Point defects in crystals that contain cadmium: change in volume per atom and distance to the site's neighbours

We look at the change in volume per atom and distance to the site's neighbours of 14 point defects in crystals that contain cadmium. The numbers are calculated, not measured. The method is MACE-MPA-0, and the program is MACE.

| crystal | crystal structure | defect | change in volume (%) | mean distance to neighbours (Å) |
|---|---|---|---|---|
| CdPtF6 | R-3 | Sn-doped, cell of 32 atoms | 4.8 | 2.00 |
| Al4CdO7 | C2/c | 6.25% Hg | 2.5 | 2.21 |
| ZnCd5Se3S3 | P3m1 | Cl-doped, cell of 36 atoms | 1.2 | 2.85 |
| Mg2CdSe3 | Cc | I-doped, cell of 36 atoms | 1.1 | 3.02 |
| Cd5Te3Se2 | R3m | Bi-doped, cell of 30 atoms | 0.5 | 2.86 |
| CdTe | zinc blende | Sn-doped, cell of 32 atoms | 0.2 | 2.80 |
| MgCd2Se3 | P3m1 | Cl-doped, cell of 36 atoms | 0.1 | 2.84 |
| Zn4Cd2Te3S3 | Cm | Hg-doped, cell of 36 atoms | 0.1 | 2.70 |
| Al7Cd | P2/m | 3.57% Zn | −0.1 | 2.88 |
| Cd4Te2SeS | R3m | Br-doped, cell of 32 atoms | −0.2 | 3.01 |
| ZnCd4Te4Se | I-4m2 | Al-doped, cell of 50 atoms | −0.6 | 2.68 |
| ScCd3 | P6_3/mmc | Mn-doped, cell of 24 atoms | −1.5 | 3.07 |
| MgCd5Te3S3 | Pm | 10% Al | −1.8 | 2.60 |
| Cd3Te2Se | C222 | Cu-doped, cell of 24 atoms | −2.7 | 2.65 |

Of all crystals in the table, Sn-doped CdPtF6 has the largest change in volume per atom, at 4.8 %. The smallest change in volume per atom belongs to Cu-doped Cd3Te2Se, at −2.7 %. In this table, knowing the distance to the site's neighbours of a crystal tells us little about its change in volume per atom. Among the crystals that contain tellurium, 7 in all, the mean change in volume per atom is −0.6 %. Among the remaining ones it is 1.2 %.